Density, mean nearest-neighbour distance and density of states near the Fermi level across crystals that contain aluminium

Below, 8 crystals that contain aluminium are compared by their density, mean nearest-neighbour distance and density of states near the Fermi level. Every entry is a calculated result, obtained with PBEsol in GPAW.

| crystal | density (g/cm³) | mean nearest-neighbour distance (Å) | DOS within 0.2 eV of the Fermi level (states/eV per atom) |
|---|---|---|---|
| AlB2 (P6/mmm) | 3.17 | 1.949 | 0.124 |
| Al3CuPtRu (Pmmm) | 7.63 | 2.477 | 0.362 |
| AlCo2Mo (P4/mmm) | 8.40 | 2.479 | 0.483 |
| AlMo3 (Pm-3n) | 8.77 | 2.533 | 0.429 |
| AlSn3N (Pm-3m) | 6.38 | 2.541 | 0.488 |
| AlCu2Au (Pmmm) | 10.63 | 2.590 | 0.308 |
| Al5NiW2 (P4/mmm) | 8.14 | 2.647 | 0.568 |
| Zn2Al3 (C2/m) | 4.53 | 2.773 | 0.356 |

The density ranges from 3.17 g/cm³ for AlB2 to 10.63 g/cm³ for AlCu2Au. No clear trend connects the density of states near the Fermi level with the density here. With densities of states near the Fermi level of 0.362 states/eV per atom and 0.356 states/eV per atom, Al3CuPtRu and Zn2Al3 are close in density of states near the Fermi level. In density they are far apart, at 7.63 g/cm³ and 4.53 g/cm³.